The table lists the densities of states near the Fermi level of 13 crystals that contain tantalum, calculated with SCAN in GPAW 26.7.0. Prior to these calculations, the structures were relaxed with r2SCAN. The mean atomic mass in the table was obtained directly from the formula and not from the calculations.

```
crystal,structure,mean atomic mass (u),DOS within 0.2 eV of the Fermi level (states/eV per atom)
Ti2Ta3C5,C2/m,69.86,0.28
TaMoC2,P4/mmm,75.23,0.45
TaSi2,P6_422,79.04,0.34
Ta2WSi6,C222,79.36,0.26
TaSiSnC,Pmm2,84.94,0.53
HfTaC2,R-3m,95.87,0.27
TaC,rock salt,96.48,0.30
TiTaCoRu,P4mm,97.20,0.48
TaN,rock salt,97.48,0.40
TiTaCuRu,P4mm,98.36,0.55
TaP,rock salt,105.96,0.66
TaGe,P6_3/mmc,126.79,0.87
TaNbRe2,C2/m,161.57,0.51
```

A higher mean atomic mass was, as a rule, accompanied by a higher density of states near the Fermi level. The tendency did not hold for HfTaC2 compared with TaMoC2: with a higher mean atomic mass (95.87 u against 75.23 u), HfTaC2 had a lower density of states near the Fermi level, 0.27 states/eV per atom against 0.45 states/eV per atom. TaN and TaSiSnC formed a further exception: the mean atomic mass of TaN was higher (97.48 u against 84.94 u), whereas its density of states near the Fermi level was lower (0.40 states/eV per atom against 0.53 states/eV per atom).